**Crystals of three elements, with calculated minimum direct gap, density and mean nearest-neighbour distance**

This entry gives minimum direct gap, density and mean nearest-neighbour distance for 11 crystals of three elements. The values come from r2SCAN calculations in the unnamed code. Unlike the other columns, the mean atomic mass is derived from the formula.

```
crystal   structure  minimum direct gap (eV)  density (g/cm³)  mean atomic mass (u)  mean nearest-neighbour distance (Å)
AlGaO3         C2/m                    4.433             4.80                 28.94                                1.801
ZrSiO4       I4_1/a                    4.832             5.15                 30.55                                1.732
HfSi3O8       P-4m2                    5.296             2.75                 32.56                                1.636
MgBe2As2      P-3m1                    2.886             4.02                 38.43                                2.389
ZnGeO2         P3m1                    0.454             4.64                 42.50                                1.959
SrNiCl6        R-3m                    0.329             3.06                 44.88                                2.327
MgWO4          P2/c                    3.879             6.89                 45.36                                1.871
AlInP2       Pmc2_1                    2.049             3.68                 50.94                                2.415
NaCuTe       P4/nmm                    1.232             5.26                 71.38                                2.852
ZnSnSb2       I-42d                    0.177             5.63                106.90                                2.692
AlIn3Sb4      P-43m                    0.517             5.30                107.31                                2.748
```

For mean nearest-neighbour distance, the top value is 2.852 Å, for NaCuTe. The bottom value is 1.636 Å, for HfSi3O8. Mean nearest-neighbour distance and mean atomic mass tend to rise together. Where the mean nearest-neighbour distance is larger, the mean atomic mass is mostly higher. Compare MgBe2As2 with MgWO4. MgBe2As2 has the larger mean nearest-neighbour distance (2.389 Å against 1.871 Å), but its mean atomic mass is lower (38.43 u against 45.36 u).